The table below lists the outward shift of the neighbours, defect formation energy and maximum shift of a host atom of 10 tin vacancies, calculated with MACE-MPA-0 in MACE.

```
crystal    crystal structure                                                                   defect  mean outward shift of neighbours (Å)  defect formation energy (eV)  max. shift of a host atom (Å)
SnTe                    R-3m  Sn vacancy, +0.75% biaxial strain in the (0001) plane, cell of 31 atoms                                 0.011                           0.0                          0.049
SnSe               rock salt                                             Sn vacancy, cell of 31 atoms                                 0.034                           0.7                          0.057
Sn4S5                   I4/m                                             Sn vacancy, cell of 35 atoms                                 0.157                           0.2                          0.311
SiGeSn2                 P3m1                     Sn vacancy (next to 1 Ge and 3 Sn), cell of 31 atoms                                −0.484                           0.4                          0.553
Si7Sn                   Pmm2                                             Sn vacancy, cell of 31 atoms                                −0.386                           2.4                          0.604
Si5GeSn2                Cmm2                                             Sn vacancy, cell of 31 atoms                                −0.455                           1.6                          0.630
Si5Sn                   P3m1                               Sn vacancy (site 1 of 2), cell of 35 atoms                                −0.565                           1.1                          0.664
ZrTiSn2S8               C2/m                                             Sn vacancy, cell of 23 atoms                                −0.193                           2.4                          0.927
SiGeSnN4                  Pm                               Sn vacancy (site 1 of 2), cell of 27 atoms                                 0.658                           3.5                          0.990
Sn4Se7S                    –                        Sn vacancy (site 4 of 4), sheet, cell of 35 atoms                                 0.172                           3.3                          1.269
```

A larger maximum shift of a host atom tends to come with a higher defect formation energy in this table. It does not hold for the Sn vacancy in Si5Sn and the Sn vacancy in Si7Sn. Here the crystal with the larger maximum shift of a host atom, the Sn vacancy in Si5Sn (0.664 Å against 0.604 Å), is also the one whose defect formation energy is lower (1.1 eV against 2.4 eV).

The defect energies are for neutral defects and for atoms exchanged with the pure elements.